Elastic constant C33, bulk modulus and shear modulus computed for crystals that contain lanthanum

Below are the elastic constant C33, bulk modulus and shear modulus of 12 crystals that contain lanthanum. The calculations used PBEsol as implemented in VASP 6.6.1. The column for mean atomic mass comes from the formula, not from the calculations.

| crystal | C33 (GPa) | bulk modulus (GPa) | mean atomic mass (u) | shear modulus (GPa) |
|---|---|---|---|---|
| LaGa3Rh (I4mm) | 143 | 95 | 90.2 | 30.7 |
| LaTlSe2 (R-3m) | 59 | 40 | 125.3 | 21.0 |
| LaY2AlO6 (R3) | 232 | 150 | 44.0 | 68.2 |
| BaLaAlO4 (I4mm) | 234 | 147 | 52.5 | 71.7 |
| LaEuO3 (P3m1) | 134 | 124 | 67.8 | 44.4 |
| LaMg2Te3F (P-6m2) | 99 | 60 | 84.2 | 31.2 |
| LaIn2N3 (P-3m1) | 263 | 152 | 68.4 | 64.1 |
| LaHfN2 (R-3m) | 385 | 201 | 86.4 | 128.6 |
| NaLaHf2O6 (P4/mmm) | 374 | 180 | 61.5 | 88.2 |
| LaY2N3 (P-3m1) | 306 | 155 | 59.8 | 103.2 |
| LaNi2B2C (I4/mmm) | 256 | 181 | 48.3 | 70.6 |
| LaGaRu (P4/nmm) | 86 | 66 | 103.2 | 22.2 |

Crystals with a higher elastic constant C33 mostly have a higher shear modulus as well. LaIn2N3 and BaLaAlO4 go against this tendency. LaIn2N3 has the higher elastic constant C33 (263 GPa against 234 GPa), yet its shear modulus is lower: 64.1 GPa against 71.7 GPa.

Averaged over the 3 crystals that contain nitrogen, the shear modulus is 98.6 GPa. For the rest it is 49.8 GPa. The shear modulus ranges from 21.0 GPa for LaTlSe2 to 128.6 GPa for LaHfN2.